Calculated densities of states near the Fermi level for crystals that contain nitrogen

For 14 crystals that contain nitrogen, the densities of states near the Fermi level were calculated with PBEsol+SOC, using VASP 6.6.1. The results are collected in the table that follows. The crystal structures used here had previously been relaxed with r2SCAN. No calculation was needed for the mean atomic mass, which is fixed by the composition of each crystal. It should be kept in mind that such calculations say nothing about whether every one of these crystals can be synthesised. Some are known only as theoretical structures.

```
crystal,structure,mean atomic mass (u),DOS within 0.2 eV of the Fermi level (states/eV per atom)
Sc2TiN3,P-3m1,29.97,0.23
Ti3NbN4,Pmmm,36.57,0.41
Ti3MoN4,Pmmm,36.95,0.52
Sc2ZrN3,P-3m1,37.19,0.18
ZrTi2VN2,Amm2,44.32,0.56
Ti2GaN,R3m,44.87,0.47
Ti2InN,R3m,56.14,0.59
TiTaCN,P-6m2,63.71,0.67
HfNbMo2N4,P4/mmm,64.92,0.61
ZrTi2WN2,Amm2,66.47,0.55
In2PN,R3m,68.66,0.12
TaNbCN,P-6m2,74.97,0.51
In2AsN,R3m,79.64,0.17
TaWCN,P-6m2,97.70,0.18
```

In this table, the density of states near the Fermi level and the mean atomic mass show no clear relation to each other.